The table below gives the formation energy, density of states near the Fermi level and volume per atom of 12 crystals of space group C2/m that contain boron, calculated with PBEsol in VASP.

| crystal | formation energy (eV/atom) | DOS within 0.2 eV of the Fermi level (states/eV per atom) | volume per atom (Å³) |
|---|---|---|---|
| FeNiB8 | 0.0491 | 0.46 | 7.45 |
| FeCuB8 | 0.1882 | 0.21 | 7.70 |
| CoNiB2 | −0.3795 | 0.48 | 7.71 |
| CrMoB8 | −0.2586 | 0.10 | 7.86 |
| ZnFeB8 | 0.2419 | 0.26 | 7.88 |
| CrWB8 | −0.2301 | 0.11 | 7.91 |
| MnAl2B6 | −0.1297 | 0.28 | 8.08 |
| Al2FeB6 | −0.0903 | 0.25 | 8.08 |
| Al2NiB6 | −0.0536 | 0.22 | 8.17 |
| Al2CuB6 | 0.0192 | 0.18 | 8.39 |
| FeNiW4B4 | −0.5001 | 0.39 | 10.16 |
| CaBAs | 0.2415 | 0.72 | 20.53 |

Of the crystals listed, ZnFeB8 has the highest formation energy, at 0.2419 eV/atom, and FeNiW4B4 the lowest formation energy, at −0.5001 eV/atom. The formation energy and the density of states near the Fermi level do not appear to be related in any consistent way here. Among the crystals that contain nickel, 4 in all, the mean formation energy comes to −0.2210 eV/atom, whereas the other entries give a mean of −0.0022 eV/atom. Comparing ZnFeB8 with CaBAs shows that similar formation energies (0.2419 eV/atom, 0.2415 eV/atom) can coexist with quite different densities of states near the Fermi level (0.26 states/eV per atom, 0.72 states/eV per atom).